# Results for crystals that contain cobalt: density of states near the Fermi level, c-axis Drude plasma energy and formation energy

The table lists the density of states near the Fermi level, c-axis Drude plasma energy and formation energy of 10 crystals that contain cobalt, which I calculated with PBEsol in Quantum ESPRESSO.

| crystal | DOS within 0.2 eV of the Fermi level (states/eV per atom) | c-axis Drude plasma energy (eV) | formation energy (eV/atom) |
|---|---|---|---|
| FeCo (WC type) | 1.696 | 5.96 | 0.1157 |
| NbCo2Cu (P4/mmm) | 0.654 | 2.56 | -0.0104 |
| Al3CoAg (P3m1) | 0.265 | 3.58 | -0.2905 |
| Al3CoCu (P3m1) | 0.273 | 3.83 | -0.4002 |
| CoMoSi4 (P4/mmm) | 0.226 | 3.22 | -0.4132 |
| Al3Co2Ag (P4/mmm) | 0.511 | 4.92 | -0.4193 |
| AlCoIrW (P4mm) | 0.407 | 4.42 | -0.4361 |
| TiAl2Co (P4/mmm) | 0.750 | 4.58 | -0.4904 |
| TiAlCoNi (P4mm) | 0.939 | 4.95 | -0.5145 |
| Al3CoRh (P3m1) | 0.689 | 4.70 | -0.6052 |

The c-axis Drude plasma energy ranges from 2.56 eV for NbCo2Cu to 5.96 eV for FeCo. Crystals with a higher c-axis Drude plasma energy mostly have a higher density of states near the Fermi level as well. Al3CoCu and NbCo2Cu go against this. Al3CoCu has the higher c-axis Drude plasma energy of the two (3.83 eV against 2.56 eV), but its density of states near the Fermi level of 0.273 states/eV per atom is lower than the 0.654 states/eV per atom of NbCo2Cu. Al3Co2Ag and TiAl2Co are a further exception: Al3Co2Ag has the higher c-axis Drude plasma energy (4.92 eV against 4.58 eV), yet its density of states near the Fermi level is lower than that of TiAl2Co (0.511 states/eV per atom against 0.750 states/eV per atom).